# Table of work function, surface energy and band gap for films that contain barium

Values of work function, surface energy and band gap for 11 films that contain barium. They were calculated in GPAW 26.7.0 with PBE.

```
crystal         crystal structure    film  work function (eV)  surface energy (J/m²)  band gap (eV)
BaS2(100)                    Cmmm   6.5 Å                3.57                   0.88           0.00
BaNiCuAs2(100)              I-4m2   4.2 Å                4.41                   0.59           0.00
BaSrCuO3(100)                C2/m  19.5 Å                1.91                   0.43           0.00
BaPtAs(001)                 P2_13   6.8 Å                3.33                   0.60           0.00
BaMn2P2(101)               I4/mmm   3.6 Å                3.85                   1.11           0.00
Ba4BiSb(100)                 I4mm   5.3 Å                2.02                   0.28           0.00
BaCuSbF(100)               P4/nmm   6.8 Å                3.36                   0.52           0.00
BaNi2P2(100)               I4/mmm   7.9 Å                3.77                   0.76           0.00
BaHfO2(11-20)                 R3m   3.7 Å                2.08                   0.13           0.00
BaNi2As2(100)              I4/mmm   4.2 Å                4.42                   0.61           0.00
BaTaS3(10-10)            P6_3/mmc   6.0 Å                2.88                   0.24           0.00
```

A higher surface energy mostly goes with a larger work function in this table. BaS2(100) goes against this: its surface energy is higher than that of BaNiCuAs2(100) (0.88 J/m² against 0.59 J/m²), yet its work function is smaller (3.57 eV against 4.41 eV). BaSrCuO3(100) and BaHfO2(11-20) also break the trend. BaSrCuO3(100) has the higher surface energy (0.43 J/m² against 0.13 J/m²), but its work function of 1.91 eV is smaller than the 2.08 eV of BaHfO2(11-20). Surface energy ranges from 0.13 J/m² for BaHfO2(11-20) to 1.11 J/m² for BaMn2P2(101). BaPtAs(001) and BaNi2As2(100) have nearly the same surface energy, 0.60 J/m² and 0.61 J/m². Their work function differs clearly: 3.33 eV for BaPtAs(001), 4.42 eV for BaNi2As2(100).